### Calculated effective electron mass and band gap of crystals of space group R3

The table lists the calculated effective electron mass and band gap of 9 crystals of space group R3, obtained with GLLB-SC in GPAW 26.7.0. The calculations use structures previously relaxed with PBE. The column of mean atomic mass comes from the formula, not from the calculations.

| crystal | electron mass (mₑ) | mean atomic mass (u) | band gap (eV) |
|---|---|---|---|
| AlGaO3 | 0.4 | 28.9 | 6.22 |
| ZnCdSn2O6 | 0.2 | 51.1 | 2.86 |
| NaLiNb2O6 | 1.5 | 31.2 | 5.62 |
| LiNb2AgO6 | 2.0 | 39.7 | 4.76 |
| NaLiTaNbO6 | 1.7 | 40.0 | 5.63 |
| Ge3Sn3N8 | 0.1 | 49.0 | 1.45 |
| Ga5InN6 | 0.2 | 45.6 | 2.23 |
| ZnCd5Se6 | 0.1 | 91.8 | 1.43 |
| ScAlGa2O6 | 0.4 | 30.7 | 6.46 |

- As a tendency, a larger band gap is found together with a larger effective electron mass.
- Compared with ScAlGa2O6, LiNb2AgO6 has the larger effective electron mass (2.0 mₑ against 0.4 mₑ), yet its band gap is smaller, at 4.76 eV against 6.46 eV.
- For the 3 crystals that contain niobium, the mean effective electron mass is 1.7 mₑ, compared with 0.2 mₑ for the rest.